Listed are 13 crystals that contain silicon. For each, transverse speed of sound, elastic constant C12 and elastic constant C44 were calculated with r2SCAN, using VASP 6.6.1.

| crystal | transverse speed of sound (km/s) | C12 (GPa) | C44 (GPa) |
|---|---|---|---|
| SiTe2 (I-42d) | 1.6 | -0.81 | 20 |
| SiSe2 (I-42d) | 2.1 | -1.21 | 29 |
| SiS2 (I-42d) | 3.1 | -2.33 | 37 |
| Si5Pb (P3m1) | 3.3 | 48.05 | 44 |
| NiSi (P2_13) | 2.7 | 186.89 | 72 |
| Be2SiGeAs4 (I-4) | 3.7 | 50.83 | 74 |
| SiGe (I-4m2) | 4.0 | 25.85 | 75 |
| Si7C (I-42m) | 5.8 | 74.11 | 103 |
| ZrSiCN (P4/mmm) | 5.4 | 60.75 | 105 |
| NbSi2 (P6_422) | 5.2 | 68.20 | 145 |
| CrSi2 (P6_422) | 5.8 | 75.00 | 171 |
| FeSi (P2_13) | 5.1 | 143.86 | 179 |
| NbSi2 (I4/mmm) | 5.0 | 136.31 | 190 |

Among the crystals listed, elastic constant C12 is highest for NiSi and lowest for SiS2, with 186.89 GPa and -2.33 GPa respectively. A higher elastic constant C44 mostly goes with a higher elastic constant C12. One exception: elastic constant C44 is 145 GPa for NbSi2 (P6_422) and 72 GPa for NiSi, while elastic constant C12 is 68.20 GPa for NbSi2 (P6_422) and 186.89 GPa for NiSi, so the elastic constant C12 of NbSi2 (P6_422) is lower despite its higher elastic constant C44.